The table lists the transverse speed of sound, bulk modulus and formation energy of 15 crystals that contain lanthanum. All values were calculated with PBEsol in CP2K 2026.2.

```
crystal       structure  transverse speed of sound (km/s)  bulk modulus (GPa)  formation energy (eV/atom)
LaLuO3             P3m1                             1.894              132.20                      −3.441
LaLuO3            P-6m2                             2.573              109.91                      −3.235
LaScO3            P-6m2                             2.978              116.16                      −3.202
KLaTi2O6         P4/mmm                             3.961              190.73                      −3.143
LaSe          rock salt                             2.192               77.74                      −1.985
LaN           rock salt                             3.248              129.27                      −1.401
La4BiSb3          Pm-3m                             2.112               55.85                      −1.190
La4Bi3Sb          Pm-3m                             1.946               53.38                      −1.091
LaNbGe3        P6_3/mmc                             3.043              104.46                      −0.611
LaB6              Pm-3m                             5.179              176.72                      −0.539
LaAl2       cubic Laves                             3.167               68.23                      −0.498
LaScAl4           F-43m                             3.310               75.28                      −0.441
Ca3La3Pb2          R-3m                             1.906               33.07                      −0.353
Ca3La3CdPb         R-3m                             1.762               30.00                      −0.210
Ca3La3Cd2          R-3m                             1.391               27.49                      −0.072
```

In this table, the transverse speed of sound of LaB6 is the highest, at 5.179 km/s. That of Ca3La3Cd2 is the lowest, at 1.391 km/s. In most cases, a higher bulk modulus comes with a higher transverse speed of sound. An exception is LaLuO3 (P3m1). Its bulk modulus of 132.20 GPa is higher than the 68.23 GPa of LaAl2. Its transverse speed of sound of 1.894 km/s is lower than the 3.167 km/s of LaAl2. Among these crystals, 3 contain calcium. Their mean transverse speed of sound is 1.686 km/s. For the rest it is 2.967 km/s.